## Computed minimum direct gap, electron affinity and ionisation energy for a set of films that contain carbon

The table lists the minimum direct gap, electron affinity and ionisation energy of 10 films that contain carbon, all calculated with HSE06 in VASP 6.6.1. The geometries are those obtained by relaxing each crystal with PBEsol.

```
crystal             crystal structure                   film  minimum direct gap (eV)  electron affinity (eV)  ionisation energy (eV)
KCaCO3F(11-20)                      –  8 Å, O at the surface                     5.48                     1.6                    7.04
SiC(110)                  zinc blende        9.2 Å, H-capped                     2.98                     2.8                    5.75
Al2TeC(11-20)                     R3m                  3.6 Å                     2.37                     3.3                    5.50
Ga2CS(11-20)                      R3m                 10.5 Å                     1.89                     3.6                    5.49
TiSiC2(11-20)                     R3m                  7.9 Å                     1.59                     3.2                    4.68
Sc3C2F(11-20)                   P-3m1                  6.6 Å                     1.49                     2.1                    3.56
In2CS(11-20)                     P3m1                  7.6 Å                     1.24                     4.1                    5.27
TiC(110)                  zinc blende                 10.0 Å                     1.14                     3.1                    3.98
Al4C3(11-20)                     R-3m                  5.0 Å                     1.07                     4.2                    5.07
CsRb3CuIrC4(11-20)               P3m1                  5.5 Å                     0.50                     0.9                    1.41
```

KCaCO3F(11-20) has the largest minimum direct gap in the table, 5.48 eV, and CsRb3CuIrC4(11-20) has the smallest, at 0.50 eV. In general, the ionisation energy is higher where the minimum direct gap is larger, though not in every case. Sc3C2F(11-20) and Al4C3(11-20) go against the tendency. With 1.49 eV against 1.07 eV, the minimum direct gap of Sc3C2F(11-20) is larger, while its ionisation energy, 3.56 eV, is lower than that of Al4C3(11-20), 5.07 eV.